Below are distance to the site's neighbours, change in volume per atom and gap between filled and empty levels of 12 point defects in crystals that contain oxygen, calculated with r2SCAN+D4 using the unnamed plane-wave code.

\begin{tabular}{lrrrrr}
\hline
crystal & crystal structure & defect & mean distance to neighbours (Å) & change in volume (\%) & gap between filled and empty levels (eV) \\
\hline
Ag3SO4F & P-43m & Na-doped, cell of 36 atoms & 2.373 & -0.74 & 1.326 \\
ZnO & rock salt & P-doped, cell of 54 atoms & 2.290 & 2.72 & 0.000 \\
InAgO2 & R-3m & Cd-doped, cell of 28 atoms & 2.286 & 0.28 & 0.000 \\
Mg2ZnO3 & P-3m1 & Na-doped, cell of 24 atoms & 2.220 & 1.50 & 0.000 \\
Ag2O3 & Fdd2 & 25\% In & 2.193 & -0.17 & 0.630 \\
LaCuO2 & R-3m & Se-doped, cell of 32 atoms & 2.082 & 3.80 & 2.482 \\
LiAlO2 & P4\_12\_12 & 12.5\% Mg & 2.000 & 3.17 & 0.000 \\
LaAlO3 & R-3c & Zn-doped, cell of 70 atoms & 1.997 & 0.92 & 0.000 \\
BaCu3O4 & Cmmm & 16.7\% Li & 1.979 & -0.98 & 0.000 \\
BaIn2O4 & P2\_1/m & Si-doped, cell of 28 atoms & 1.871 & -1.86 & 0.000 \\
Zn2AsHO5 & P-1 & Si-doped, cell of 36 atoms & 1.630 & -1.72 & 0.070 \\
CdHClO & P6\_3mc & F-doped, cell of 32 atoms & 1.001 & 3.07 & 0.000 \\
\hline
\end{tabular}

Se-doped LaCuO2 has the largest change in volume per atom (3.80 %), Si-doped BaIn2O4 the smallest (−1.86 %). Here the distance to the site's neighbours and the change in volume per atom look unrelated. The distance to the site's neighbours of P-doped ZnO and Cd-doped InAgO2 is nearly the same, 2.290 Å vs 2.286 Å, while the change in volume per atom is 2.72 % vs 0.28 %.